### Table of volume per atom, elastic constant C13, bulk modulus and shear modulus, crystals that contain platinum

Listed: volume per atom, elastic constant C13, bulk modulus and shear modulus of 8 crystals that contain platinum. All values were calculated with EAM in LAMMPS 22 Jul 2025.

```
crystal             volume per atom (Å³)  C13 (GPa)  bulk modulus (GPa)  shear modulus (GPa)
Cu9Au2Pt (P-3m1)                    12.6         61               100.2                31.98
AlCo4Ni2Pt (R-3m)                   11.8        112               184.6                51.17
Co3Cu2Pt3 (R3m)                     12.8        129               183.4                54.14
Ni2Pd2Pt3 (R3m)                     14.0        159               211.4                58.89
Co3Pt2 (P-3m1)                      12.9        164               217.5                62.59
Fe3Pd4Pt (P4/mmm)                   13.6        164               186.2                61.22
Fe5Co6NiPt2 (P4mm)                  11.5        184               207.1                71.30
FePd4Pt3 (I4/mmm)                   14.2        227               254.7                68.53
```

Of all entries, the elastic constant C13 is highest for FePd4Pt3, at 227 GPa, and lowest for Cu9Au2Pt, at 61 GPa. As a rule, the shear modulus rises with the elastic constant C13 in this table. Against the tendency, the shear modulus of FePd4Pt3 is lower than that of Fe5Co6NiPt2 (68.53 GPa against 71.30 GPa), although FePd4Pt3 has the higher elastic constant C13 (227 GPa against 184 GPa). Split by whether they contain iron, the crystals give mean elastic constants C13 of 192 GPa (3 crystals) and 125 GPa (the rest).